Calculations with PBEsol in the unnamed code provide the distance to the site's neighbours, density of states near the Fermi level and change in volume per atom of 11 point defects in crystals that contain tantalum, which are set out in the table below.

```
crystal       crystal structure                                             defect  mean distance to neighbours (Å)  DOS within 0.4 eV of the Fermi level (states/eV per atom)  change in volume (%)
TaN                     WC type                         Mo-doped, cell of 36 atoms                            2.209                                                       0.08                 -0.43
ScTaC2                     R-3m                          N-doped, cell of 28 atoms                            2.253                                                       0.16                 -0.44
TaNbP2                       Cm                                           8.33% Ge                            2.579                                                       0.27                  0.89
TiTaNb2N4                  P3m1  6.25% C, +1.5% biaxial strain in the (0001) plane                            2.155                                                       0.32                 -0.07
TaGe2                    P6_222                         Si-doped, cell of 27 atoms                            2.746                                                       0.32                 -0.53
HfTiTa2Nb2C6               P3m1                          W-doped, cell of 48 atoms                            2.215                                                       0.33                 -0.81
TaNbC2                     C2/m                          V-doped, cell of 32 atoms                            2.180                                                       0.36                 -1.04
TaW7N8                       Pm                         Ti-doped, cell of 32 atoms                            2.166                                                       0.44                 -0.54
Ta2Si                    I4/mcm                         Ag-doped, cell of 24 atoms                            3.015                                                       0.56                 -0.01
TaW                        P2/m                          V-doped, cell of 32 atoms                            2.729                                                       0.74                 -0.79
TaMn2                  P6_3/mmc                         Mg-doped, cell of 36 atoms                            2.497                                                       1.31                  1.41
```

For the crystals considered here, knowing the density of states near the Fermi level says little about the distance to the site's neighbours, as no consistent relation between them can be seen.